The table lists the surface energy, band gap and mean nearest-neighbour distance of 12 films that contain antimony, which we calculate with LDA in VASP 6.6.1.

| crystal | crystal structure | film | surface energy (J/m²) | band gap (eV) | mean nearest-neighbour distance (Å) |
|---|---|---|---|---|---|
| Li2TaSbN4(010) | C2/m | 6.1 Å | 2.001 | 0.0 | 1.990 |
| B3SbAsP(11-20) | P3m1 | 5.1 Å | 1.566 | 0.0 | 1.990 |
| MnNi2Sb(110) | Heusler | 8.3 Å | 1.282 | 0.0 | 2.461 |
| RhSb3(110) | Im-3 | 9.8 Å | 1.202 | 0.0 | 2.545 |
| LaPd2Sb2(100) | P4/nmm | 6.9 Å | 1.019 | 0.0 | 2.716 |
| CoAgSb2(10-10) | P-3m1 | 13.9 Å | 0.940 | 0.0 | 2.551 |
| Al3GaSbAs3(010) | Cm | 10.2 Å | 0.804 | 0.6 | 2.450 |
| GdSb(001) | rock salt | 9.2 Å | 0.713 | 0.0 | 3.022 |
| GaSb(110) | zinc blende | 6.5 Å | 0.676 | 0.0 | 2.623 |
| CdSb(010) | Pbca | 8.2 Å | 0.469 | 0.6 | 2.758 |
| GaInSb2(11-20) | P3m1 | 4.4 Å | 0.456 | 1.2 | 2.622 |
| InSb(110) | zinc blende | 4.6 Å | 0.453 | 1.0 | 2.758 |

Of all entries, Li2TaSbN4(010) has the highest surface energy, at 2.001 J/m², and InSb(110) has the lowest, at 0.453 J/m². A larger mean nearest-neighbour distance tends to go with a lower surface energy in this set. An exception is GdSb(001), whose mean nearest-neighbour distance of 3.022 Å is larger than that of GaInSb2(11-20) (2.622 Å), while its surface energy, 0.713 J/m², is higher than that of GaInSb2(11-20), 0.456 J/m². Another exception involves RhSb3(110) and Al3GaSbAs3(010). Although the mean nearest-neighbour distance of RhSb3(110) is larger (2.545 Å against 2.450 Å), the surface energy of RhSb3(110) is higher than that of Al3GaSbAs3(010) (1.202 J/m² against 0.804 J/m²). The 3 crystals that contain gallium have a mean surface energy of 0.645 J/m², the others one of 1.072 J/m².